### Computed band gaps for crystals that contain oxygen

The table below collects the band gaps for 9 crystals that contain oxygen, computed with PBEsol in FLEUR. For the structures, we used ones already relaxed with r2SCAN, a separate method from the one used here. One column doesn't come from the calculations at all. The mean atomic mass follows directly from each formula. Keep in mind that PBEsol tends to give band gaps smaller than the measured values.

| crystal | structure | mean atomic mass (u) | band gap (eV) |
|---|---|---|---|
| NbO | Pm-3m | 54 | 0.000 |
| Ta3WO8 | Cmmm | 71 | 0.000 |
| CdHgO2 | P4/nmm | 86 | 0.000 |
| Sr2FeRuO6 | Fm-3m | 43 | 0.000 |
| Li2NbVO6 | Fm-3m | 25 | 0.574 |
| Mg3Zn2O5 | Immm | 28 | 2.643 |
| ScTaO4 | I-4m2 | 48 | 2.726 |
| MgAl2O4 | spinel | 20 | 5.283 |
| CO2 | P6_222 | 15 | 6.289 |

On the whole, mean atomic mass and band gap pull in opposite directions, in the sense that crystals whose mean atomic mass is higher mostly have a smaller band gap. Not every pair fits. With 48 u, ScTaO4 has a higher mean atomic mass than Li2NbVO6 (25 u), and still its band gap of 2.726 eV is larger than that of Li2NbVO6, 0.574 eV.